**Sommerfeld coefficient and maximum instantaneous d-shell moment in crystals of space group P-62m**

For 10 crystals of space group P-62m I give here the Sommerfeld coefficient and maximum instantaneous d-shell moment. The values come from my own calculations with PBEsol+DMFT, run in w2dynamics. The structures used here had been relaxed beforehand with r2SCAN, not with the method of the calculations themselves. DMFT describes the paramagnet at 600 K. Of the quantities listed, only the mean atomic mass is not a calculated value, because it is given by the formula.

```
crystal      Sommerfeld coefficient γ (mJ/(K²·mol of atoms))  mean atomic mass (u)  max. instantaneous moment of a d shell (μB)
Hf5TiTe6                                                0.34                   142                                          1.7
Ti3Ta3SiGe2                                             1.44                    96                                          1.6
TiIrSi                                                  2.07                    89                                          1.6
HfTiSi                                                  1.19                    85                                          1.6
Mo6As5P                                                 1.22                    82                                          1.7
Nb6As5P                                                 0.42                    80                                          1.7
ScRuGe                                                  0.74                    73                                          1.5
ScTi5                                                   2.86                    47                                          1.7
Ti2Si                                                   1.32                    41                                          1.6
TiO                                                     0.26                    32                                          1.5
```

Of the crystals listed, ScTi5 has the largest Sommerfeld coefficient, 2.86 mJ/(K²·mol of atoms), and TiO the smallest, 0.26 mJ/(K²·mol of atoms). Between Sommerfeld coefficient and maximum instantaneous d-shell moment there is no evident link in these data.